## The density of states near the Fermi level and work function of films that contain barium

For 13 films that contain barium, the density of states near the Fermi level and work function were calculated with HSE06 using the unnamed code, and the results are collected in the following table. The crystal structures were relaxed beforehand with a different method, r2SCAN.

| crystal | crystal structure | film | DOS within 0.2 eV of the Fermi level (states/eV per atom) | work function (eV) |
|---|---|---|---|---|
| Ba6NO3F2(010) | C2/m | 5.9 Å | 0.31 | 2.13 |
| Ba2Sr7(10-10) | P-3m1 | 11.6 Å | 1.39 | 2.39 |
| BaIrGe(100) | P4/nmm | 6.3 Å | 0.36 | 2.40 |
| Ba2CuO3(100) | Immm | 9.4 Å | 0.21 | 2.71 |
| BaMo3Se3(0001) | P6_3/m | 11.2 Å | 0.30 | 3.07 |
| BaPdAs(11-20) | P-6m2 | 8.6 Å | 0.35 | 3.23 |
| BaMo3Te3(0001) | P6_3/m | 11.4 Å | 0.41 | 3.24 |
| BaAg2Ge2(100) | I4/mmm | 4.6 Å | 0.57 | 3.32 |
| BaMgAgGe2(100) | I-4m2 | 9.0 Å | 0.35 | 3.32 |
| Ba2IrO4(100) | I4/mmm | 6.0 Å | 0.31 | 3.51 |
| BaMg2Ge2(100) | I4/mmm | 6.9 Å | 0.42 | 3.54 |
| BaPt4Si4(100) | I4/m | 8.4 Å | 0.29 | 4.11 |
| Ba2Cu3O5(100) | Cmmm | 7.9 Å | 0.44 | 4.37 |

Knowing the work function of a crystal in this table does not allow a reliable guess at its density of states near the Fermi level.